The table that follows reports the Debye temperature, bulk modulus, shear modulus and density of 14 crystals that contain silicon, each calculated with PET-MAD-S 1.6 in UPET.

```json
[
  {"crystal": "W3Si5Ge (Cm)", "elastic Debye temperature (K)": 551.84, "bulk modulus (GPa)": 197.09, "shear modulus (GPa)": 167, "density (g/cm³)": 10.360},
  {"crystal": "W2Si3Ge (Amm2)", "elastic Debye temperature (K)": 537.45, "bulk modulus (GPa)": 193.68, "shear modulus (GPa)": 164, "density (g/cm³)": 10.550},
  {"crystal": "ZnSiO3 (R3c)", "elastic Debye temperature (K)": 847.64, "bulk modulus (GPa)": 249.91, "shear modulus (GPa)": 152, "density (g/cm³)": 5.599},
  {"crystal": "Hf3TaSiC (Aem2)", "elastic Debye temperature (K)": 369.67, "bulk modulus (GPa)": 160.29, "shear modulus (GPa)": 104, "density (g/cm³)": 13.094},
  {"crystal": "HfTaSi (Pnma)", "elastic Debye temperature (K)": 363.78, "bulk modulus (GPa)": 150.24, "shear modulus (GPa)": 101, "density (g/cm³)": 12.312},
  {"crystal": "TiSiC2 (R3m)", "elastic Debye temperature (K)": 767.46, "bulk modulus (GPa)": 181.41, "shear modulus (GPa)": 100, "density (g/cm³)": 3.555},
  {"crystal": "Si12GeC3 (R3)", "elastic Debye temperature (K)": 636.67, "bulk modulus (GPa)": 114.57, "shear modulus (GPa)": 70, "density (g/cm³)": 3.150},
  {"crystal": "ZrVSi2 (Pmmm)", "elastic Debye temperature (K)": 454.75, "bulk modulus (GPa)": 129.34, "shear modulus (GPa)": 62, "density (g/cm³)": 5.300},
  {"crystal": "Si4Ge2SnC (Pm)", "elastic Debye temperature (K)": 431.75, "bulk modulus (GPa)": 82.21, "shear modulus (GPa)": 51, "density (g/cm³)": 4.138},
  {"crystal": "Si3Ge5 (P-43m)", "elastic Debye temperature (K)": 384.06, "bulk modulus (GPa)": 75.23, "shear modulus (GPa)": 45, "density (g/cm³)": 4.268},
  {"crystal": "Si3Sn (Fmm2)", "elastic Debye temperature (K)": 355.52, "bulk modulus (GPa)": 68.18, "shear modulus (GPa)": 33, "density (g/cm³)": 3.402},
  {"crystal": "CuAu3Si4 (P2/m)", "elastic Debye temperature (K)": 227.72, "bulk modulus (GPa)": 121.91, "shear modulus (GPa)": 28, "density (g/cm³)": 9.474},
  {"crystal": "SrSi2 (P4_332)", "elastic Debye temperature (K)": 318.15, "bulk modulus (GPa)": 60.63, "shear modulus (GPa)": 25, "density (g/cm³)": 3.423},
  {"crystal": "SrAu2SiS4 (I222)", "elastic Debye temperature (K)": 159.64, "bulk modulus (GPa)": 31.35, "shear modulus (GPa)": 10, "density (g/cm³)": 5.597}
]
```

In general, the Debye temperature is higher where the shear modulus is higher, although the trend is not strict. The trend does not hold for W2Si3Ge and TiSiC2. Although the shear modulus of W2Si3Ge, 164 GPa, is higher than that of TiSiC2, 100 GPa, its Debye temperature is lower, at 537.45 K against 767.46 K. The values of the Debye temperature span from 159.64 K, found for SrAu2SiS4, to 847.64 K, found for ZnSiO3.